For 7 crystals of space group P3m1, the mean nearest-neighbour distance and density were calculated in SIESTA at the vdW-DF-cx level and are listed in the table. Unlike the other columns, the mean atomic mass needs no calculation and follows from the formula.

```
crystal,mean nearest-neighbour distance (Å),density (g/cm³),mean atomic mass (u)
PtTeS,2.56,9.47,118.2
PtSeO,2.29,10.77,96.7
GeSn4C,2.45,5.70,93.2
HgPdS2,2.45,7.98,92.8
Cd6Se5S,2.63,5.35,91.8
CrWSe2S2,2.41,6.96,76.3
Mg4Te3Se,2.72,3.61,69.9
```

Mg4Te3Se has the largest mean nearest-neighbour distance, at 2.72 Å. PtSeO has the smallest, at 2.29 Å. The mean nearest-neighbour distance and the density tend to move in opposite directions: where the mean nearest-neighbour distance is larger, the density is usually lower. The tendency does not hold for PtTeS and CrWSe2S2. With a mean nearest-neighbour distance of 2.56 Å against 2.41 Å, PtTeS still has a density of 9.47 g/cm³, which is higher than the 6.96 g/cm³ of CrWSe2S2.